Computed minimum direct gap and ionisation energy of films with (001) faces

PBEsol calculations in Quantum ESPRESSO supplied the minimum direct gap and ionisation energy of the 12 films with (001) faces in the following table.

| crystal | crystal structure | film | minimum direct gap (eV) | ionisation energy (eV) |
|---|---|---|---|---|
| Sc3Al2N5(001) | Immm | 22.8 Å | 0.497 | 3.13 |
| SiGe(001) | C2/m | 13.4 Å, H-capped | 1.061 | 4.67 |
| AgAsO2(001) | C2 | 18.9 Å | 2.368 | 5.17 |
| SnF2(001) | P2_12_12_1 | 12.4 Å | 3.794 | 5.62 |
| LaGaO3(001) | Pnma | 8.3 Å | 2.713 | 6.02 |
| Na2CdSnS4(001) | I-42m | 13.1 Å | 0.716 | 6.20 |
| Al2Ga2SiO8(001) | C2/m | 7.4 Å | 1.701 | 6.68 |
| NaClO3(001) | P2_1/m | 12.4 Å | 4.996 | 6.74 |
| NaBH4(001) | P4_2/nmc | 14.5 Å | 5.823 | 6.76 |
| LiCl(001) | rock salt | 10.3 Å | 5.964 | 7.07 |
| KClO4(001) | Pnma | 10.9 Å | 5.680 | 7.43 |
| Hf3SnO8(001) | Immm | 6.8 Å | 3.234 | 7.61 |

The largest minimum direct gap belongs to LiCl(001) (5.964 eV) and the smallest to Sc3Al2N5(001) (0.497 eV). The ionisation energy and the minimum direct gap broadly go together: crystals whose ionisation energy is higher mostly have a larger minimum direct gap. Na2CdSnS4(001) and AgAsO2(001) do not fit the pattern. With 6.20 eV, Na2CdSnS4(001) has a higher ionisation energy than AgAsO2(001) with 5.17 eV, yet the minimum direct gap of Na2CdSnS4(001) (0.716 eV) is smaller than that of AgAsO2(001) (2.368 eV).